The density and maximum zone-centre phonon frequency without LO shift of 12 crystals of space group P-3m1 that contain zirconium were calculated with PET-OMAD-S. The program was UPET. The results are in the table. The mean atomic mass does not come from the calculations. It is found from the formula alone.

```
crystal     density (g/cm³)  max. phonon at Γ, no LO shift (cm⁻¹)  mean atomic mass (u)
ZrW2N3                13.21                                614.64                  83.5
ZrTa2N3               12.62                                593.04                  82.5
ZrTa2C3               11.83                                676.59                  81.5
ZrTa                  11.36                                174.34                 136.1
Zr8Mo4CN3              7.77                                549.01                  73.0
ZrCu2Sb2               7.60                                226.81                  92.4
Zr2Nb4C3               7.41                                613.01                  65.6
Zr3CN2                 7.17                                595.86                  52.3
Ba2ZrTiTe6             6.23                                243.05                 117.9
Ba2ZrTiSe6             5.65                                317.99                  88.8
Zr4Al2CN               5.60                                587.48                  55.6
CaLa2Zr                5.29                                131.65                 102.3
```

- ZrTa2C3 has the highest maximum zone-centre phonon frequency without LO shift in the table, 676.59 cm⁻¹. The lowest maximum zone-centre phonon frequency without LO shift belongs to CaLa2Zr, with 131.65 cm⁻¹.
- There is a trend. A higher maximum zone-centre phonon frequency without LO shift tends to go with a lower mean atomic mass.
- The trend fails for ZrW2N3 and Zr4Al2CN. Their maximum zone-centre phonon frequency without LO shift values are 614.64 cm⁻¹ and 587.48 cm⁻¹. Their mean atomic mass values are 83.5 u and 55.6 u. The mean atomic mass of ZrW2N3 is higher, although its maximum zone-centre phonon frequency without LO shift is higher.
- The mean maximum zone-centre phonon frequency without LO shift is 604.39 cm⁻¹ for the 5 crystals that contain carbon. For the others it is 328.79 cm⁻¹.